Below are PET-OMat-S values of formation energy and elastic constant C44 for 6 crystals that contain molybdenum, all calculated with UPET 0.3.1.

| crystal | structure | formation energy (eV/atom) | C44 (GPa) |
|---|---|---|---|
| Zr2TiMoN4 | P3m1 | -1.15 | 109.7 |
| NbMoN2 | P-3m1 | -0.71 | 241.8 |
| Ta2GaMo | Heusler | 0.00 | 75.1 |
| Cs2MoBr3Cl3 | R3m | -1.48 | 3.5 |
| Ta2MoC3 | P-3m1 | -0.38 | 214.2 |
| Mg2MoB6 | P6/mmm | -0.22 | 88.6 |

The values of elastic constant C44 scatter without a clear dependence on formation energy. Values of formation energy range from -1.48 eV/atom for Cs2MoBr3Cl3 to 0.00 eV/atom for Ta2GaMo.